**Calculated Young's modulus, density, elastic constant C44 and transverse speed of sound of crystals of space group R3m that contain germanium**

Below, 12 crystals of space group R3m that contain germanium are compared by their Young's modulus, density, elastic constant C44 and transverse speed of sound. Every entry is a calculated result, obtained with PET-OMat-S in UPET 0.3.1.

```
crystal         Young's modulus (GPa)  density (g/cm³)  C44 (GPa)  transverse speed of sound (km/s)
Si4Ge7Sn3                       89.06            4.595         33                               2.8
CoNiSi2Ge2                      99.89            6.242         37                               2.4
Ge7Sn3                          67.82            5.182         25                               2.3
SiGe3C                         129.43            4.682         50                               3.3
GeSe                            53.49            5.264         28                               2.0
Ti2Pt2SiGe                     166.27            9.285         56                               2.6
MgGeN2                         176.94            4.210         56                               4.1
LiFe3Co3Si2Ge2                 195.34            6.915         57                               3.3
GeTe                            47.84            5.866         24                               1.8
VInGeC                          25.87            5.337         12                               1.3
CaSiGe                          98.11            3.317         40                               3.5
GeS                             57.00            4.115         35                               2.4
```

A higher elastic constant C44 usually goes together with a higher Young's modulus in this table. The tendency does not hold for GeSe and Ge7Sn3: GeSe has the higher elastic constant C44, 28 GPa against 25 GPa, but a lower Young's modulus, 53.49 GPa against 67.82 GPa. Averaged over the 6 crystals that contain silicon, the Young's modulus is 129.68 GPa. The remaining crystals average 71.49 GPa. The Young's modulus ranges from 25.87 GPa for VInGeC to 195.34 GPa for LiFe3Co3Si2Ge2. In the sequence GeS 57.00 GPa, GeSe 53.49 GPa, GeTe 47.84 GPa, each replacement down the group lowers the Young's modulus.